### Table of crystals of space group Amm2: volume per atom and density

With PET-OMat-S in UPET 0.3.1, the volume per atom and density were calculated for 10 crystals of space group Amm2. The results are listed in the table. The mean atomic mass was not calculated here. It is given by the chemical formula alone.

| crystal | volume per atom (Å³) | mean atomic mass (u) | density (g/cm³) |
|---|---|---|---|
| GaAl3As4 | 23.6 | 56 | 3.959 |
| NaLi2S3 | 19.4 | 22 | 1.899 |
| Al11In | 17.5 | 34 | 3.259 |
| TiAl4W | 15.5 | 57 | 6.051 |
| ZrTiPb2O6 | 14.3 | 65 | 7.524 |
| Ni4CuAuSn2 | 14.2 | 92 | 10.747 |
| Mn3Fe2RuAs3 | 13.6 | 67 | 8.187 |
| RuWO5 | 13.4 | 52 | 6.470 |
| Fe3NiPdPt | 13.0 | 88 | 11.233 |
| Mo6BC3 | 11.2 | 62 | 9.259 |

On the whole, the volume per atom is smaller in crystals whose density is higher. The trend is not without exceptions. Ni4CuAuSn2 is an exception. Its density is higher than that of RuWO5 (10.747 g/cm³ against 6.470 g/cm³). Yet its volume per atom, 14.2 Å³, is larger than that of RuWO5, 13.4 Å³.

Ni4CuAuSn2 is denser than RuWO5, although its volume per atom is larger. This is explained by the mass of its atoms. Their mean mass is 92 u, against 52 u for RuWO5. Since density is mean atomic mass divided by volume per atom, the heavier atoms account for the difference. If only the 3 crystals that contain aluminium are taken, the mean volume per atom is 18.9 Å³. For the others, the mean is 14.2 Å³. Calculations of this kind do not show whether all of these crystals can be made. Some of them exist only on paper.